Calculated change in volume per atom and density of states near the Fermi level for 16 point defects in crystals that contain palladium are tabulated here. Method: PBEsol, program: VASP.

| crystal | crystal structure | defect | change in volume (%) | DOS within 0.4 eV of the Fermi level (states/eV per atom) |
|---|---|---|---|---|
| Pd2Si | P-62m | 16.7% Bi | 6.0 | 0.18 |
| Ni3Pd3Si2Ge | P-6 | 25% In | 4.5 | 0.37 |
| NiPd2IrGe2 | P4/nmm | 25% In | 4.1 | 0.35 |
| NiPd2PtSi4 | P4mm | 12.5% Sb, −2.4% biaxial strain in the (001) plane | 3.1 | 0.30 |
| AlPd | CsCl type | Y-doped, cell of 32 atoms | 3.1 | 0.31 |
| Fe5Co4Pd | P4/mmm | 25% Ru | 1.6 | 1.03 |
| LaAl3Pd2 | P6/mmm | 5.56% In | 1.0 | 0.49 |
| NiPdSi | P-62m | 11.1% Ge | 0.8 | 0.28 |
| Co3Pd | P-6m2 | 25% Pt | 0.6 | 0.98 |
| Cu3Pd | P4/mmm | 12.5% Au, −2% biaxial strain in the (001) plane | 0.5 | 0.32 |
| Cu4Pd | P4_2/m | Zn-doped, cell of 40 atoms | 0.4 | 0.31 |
| Pd3B | Pnma | 25% C | −0.1 | 0.42 |
| AgAuPd2 | P2/m | Zn-doped, cell of 32 atoms | −0.2 | 0.52 |
| Ni2Pd4Ge3 | Amm2 | 6.25% Li | −0.6 | 0.25 |
| CoPdO2 | R-3m | 25% Cu | −1.0 | 0.35 |
| PdPtTeS | Pmm2 | 12.5% Sb | −1.3 | 0.25 |

The change in volume per atom is largest for Pd2Si with 16.7% Bi and smallest for PdPtTeS with 12.5% Sb, at 6.0 % and −1.3 %. The density of states near the Fermi level and the change in volume per atom show no clear relation in this table. Mean change in volume per atom: 3.6 % for the 4 crystals that contain silicon, 0.7 % for the rest.